We ran PBE in GPAW 26.7.0 on 10 sulfur-doped crystals. What came out is the maximum gap near the Fermi level, change in volume per atom and distance to the site's neighbours you see in the table.

| crystal | crystal structure | defect | max. gap near the Fermi level (eV) | change in volume (%) | mean distance to neighbours (Å) |
|---|---|---|---|---|---|
| RbI | CsCl type | S-doped, cell of 32 atoms | 2.933 | -1.47 | 3.76 |
| CsBr | I4/mmm | S-doped, −1.5% biaxial strain in the (001) plane, cell of 32 atoms | 3.356 | -0.12 | 3.63 |
| KBr | R-3m | S-doped, −2.4% biaxial strain in the (111) plane, cell of 32 atoms | 3.517 | 0.00 | 3.29 |
| Na3ICl2 | P-3m1 | S-doped, cell of 24 atoms | 2.756 | -3.68 | 2.97 |
| AlAs | wurtzite | S-doped, cell of 36 atoms | 1.417 | -0.22 | 2.48 |
| Al3SbAs2 | I-4m2 | S-doped, cell of 30 atoms | 1.195 | -2.61 | 2.47 |
| Mg3ZnO4 | Pm-3m | S-doped, cell of 32 atoms | 1.981 | 5.22 | 2.33 |
| K2PtCl4 | P4/mmm | S-doped, cell of 28 atoms | 1.104 | 0.57 | 2.22 |
| BAs | wurtzite | S-doped, cell of 36 atoms | 0.937 | -0.78 | 2.03 |
| BP | I-4m2 | S-doped, +1.6% biaxial strain in the (001) plane, cell of 32 atoms | 0.846 | -0.78 | 2.01 |

The change in volume per atom runs from -3.68 % for S-doped Na3ICl2 up to 5.22 % for S-doped Mg3ZnO4. Compare the distance to the site's neighbours with the change in volume per atom. There's no clear pattern in this table.